### Crystals of space group P4/mmm compared by longitudinal speed of sound and elastic constant C11

Calculations with SevenNet-l3i5 in SevenNet 0.13.0 provided the longitudinal speed of sound and elastic constant C11 of 15 crystals of space group P4/mmm, which are summarized in the table below.

```
crystal	longitudinal speed of sound (km/s)	C11 (GPa)
GeSnSe2	4.0	89.0
NbAlPb2O6	5.9	297.4
MnFeCo6	5.6	216.7
NbSF2	6.7	244.0
Sr2NbAlO6	7.5	324.0
Cd3BN3	4.3	149.3
Ti2RuMo	5.6	265.1
Sr3Zr2SnO9	7.0	303.5
YInP2	4.9	124.2
Mg2ZnCdO4	6.8	234.1
Co5Pd	5.2	276.5
TiMoCN	8.0	441.1
Mg4SiGe	5.9	88.6
BaSrZr2O6	6.9	301.2
SnPbSO2	4.7	215.4
```

Of all entries, Mg4SiGe shows the lowest elastic constant C11, 88.6 GPa, and TiMoCN the highest, 441.1 GPa. The longitudinal speed of sound and the elastic constant C11 tend to rise together: a higher longitudinal speed of sound usually comes with a higher elastic constant C11. Against this trend, Mg4SiGe has a higher longitudinal speed of sound than SnPbSO2 (5.9 km/s versus 4.7 km/s), and still the elastic constant C11 of Mg4SiGe is lower: 88.6 GPa against 215.4 GPa. A further exception appears for Mg2ZnCdO4 and Co5Pd. Here Mg2ZnCdO4 has a higher longitudinal speed of sound, 6.8 km/s compared with 5.2 km/s, but an elastic constant C11 that is lower, 234.1 GPa compared with 276.5 GPa. Crystals that contain strontium, of which there are 3, show a mean elastic constant C11 of 309.6 GPa, while the other crystals average 220.1 GPa.